### Calculated volume per atom, longitudinal speed of sound and elastic constant C11 of crystals with the half-Heusler structure

We report the volume per atom, longitudinal speed of sound and elastic constant C11 of 10 crystals with the half-Heusler structure, calculated at the PBEsol level with VASP.

```
crystal  volume per atom (Å³)  longitudinal speed of sound (km/s)  C11 (GPa)
NbRuP                  16.123                                6.41     290.56
VNiP                   12.974                                6.21     221.56
TiIrSb                 18.966                                5.00     254.43
TiOsTe                 18.959                                4.95     258.99
YPtSb                  23.188                                4.33     179.76
YPtAs                  21.198                                4.18     162.98
ZnCuAs                 16.380                                4.03     100.19
MgAgSn                 22.273                                3.95      89.26
YAuPb                  25.466                                3.51     125.58
CsKSe                  42.987                                2.64      25.83
```

- The volume per atom is largest for CsKSe, at 42.987 Å³, and smallest for VNiP, at 12.974 Å³.
- In broad terms, the volume per atom tends to be smaller where the longitudinal speed of sound is higher.
- Comparing TiIrSb with ZnCuAs illustrates a departure from the trend. With a longitudinal speed of sound of 5.00 km/s against 4.03 km/s, TiIrSb might be expected to follow the pattern, yet its volume per atom of 18.966 Å³ is larger than the 16.380 Å³ found for ZnCuAs.